# Computed electron affinity, ionisation energy and band gap for films that contain zinc

For 10 films that contain zinc, the electron affinity, ionisation energy and band gap given below were calculated with HSE06@PBE in GPAW. The crystal structures had been relaxed beforehand with r2SCAN.

```
crystal,crystal structure,film,electron affinity (eV),ionisation energy (eV),band gap (eV)
ZnPbS2(11-20),R3m,3.9 Å,3.0,5.921,2.88
Zn5HgTe6(010),Cm,6.5 Å,3.4,5.621,2.22
Zn2CdS3(100),Cmc2_1,17.8 Å,3.8,6.951,3.11
ZnSnO3(0001),R-3,14.0 Å,4.5,8.170,3.63
Zn2BeSeS2(11-20),P3m1,7.5 Å,2.9,6.617,3.67
Zn3SeS2(11-20),P3m1,3.9 Å,3.0,6.793,3.83
MgZn2O3(010),Imm2,4.8 Å,3.7,7.275,3.56
ZnSn2O3(100),C2/m,4.4 Å,3.6,5.226,1.60
SrCaZn4P4(010),C2/m,4.0 Å,2.4,4.785,2.34
ZnGa2S4(101),I-42m,14.0 Å,4.0,7.075,3.09
```

The smallest electron affinity, 2.4 eV, belongs to SrCaZn4P4(010), and the largest, 4.5 eV, to ZnSnO3(0001). Crystals with a higher ionisation energy tend to have a larger electron affinity as well. The trend does not hold for Zn2BeSeS2(11-20) relative to ZnSn2O3(100). The ionisation energy is higher for Zn2BeSeS2(11-20) (6.617 eV) than for ZnSn2O3(100) (5.226 eV), while the electron affinity is smaller for Zn2BeSeS2(11-20) (2.9 eV) than for ZnSn2O3(100) (3.6 eV). The 3 crystals that contain oxygen have a mean electron affinity of 3.9 eV, the others one of 3.2 eV.